Electron affinity and energy above the bulk computed for sheets that contain oxygen

Listed below are the electron affinity and energy above the bulk of 15 sheets that contain oxygen, as calculated using PBE+D3(BJ) and the VASP code.

| crystal | form | electron affinity (eV) | energy above the bulk (J/m²) |
|---|---|---|---|
| TeSeO6 | 2 layers | 6.87 | 0.24 |
| ZrV2H2O6 | single layer | 5.05 | 0.25 |
| Mn2CrO6 | 2 layers | 7.20 | 0.27 |
| ZnSn2O3 | single layer | 2.91 | 0.34 |
| SnO2 | 3 layers | 6.13 | 0.34 |
| TaVO5 | 2 layers | 6.75 | 0.42 |
| WMoO4 | 3 layers | 5.39 | 0.48 |
| PtO2 | 5 layers | 5.56 | 0.48 |
| CaCdH4O4 | 3 layers | 1.82 | 0.50 |
| CaH2O2 | 2 layers | 1.10 | 0.51 |
| CdH2O2 | 2 layers | 2.38 | 0.54 |
| SnPbO2 | 2 layers | 3.58 | 0.55 |
| NaBH4O4 | single layer | 1.29 | 0.57 |
| Mg4H2O5 | 2 layers | 0.99 | 0.75 |
| AsPO4 | 3 layers | 4.62 | 0.90 |

Crystals with a larger electron affinity tend to have a lower energy above the bulk. One departure from the trend involves AsPO4 and CaH2O2: AsPO4 has the larger electron affinity of the two (4.62 eV versus 1.10 eV) but the higher energy above the bulk (0.90 J/m² versus 0.51 J/m²). The highest energy above the bulk in the table is that of AsPO4, at 0.90 J/m², whereas TeSeO6, at 0.24 J/m², has the lowest.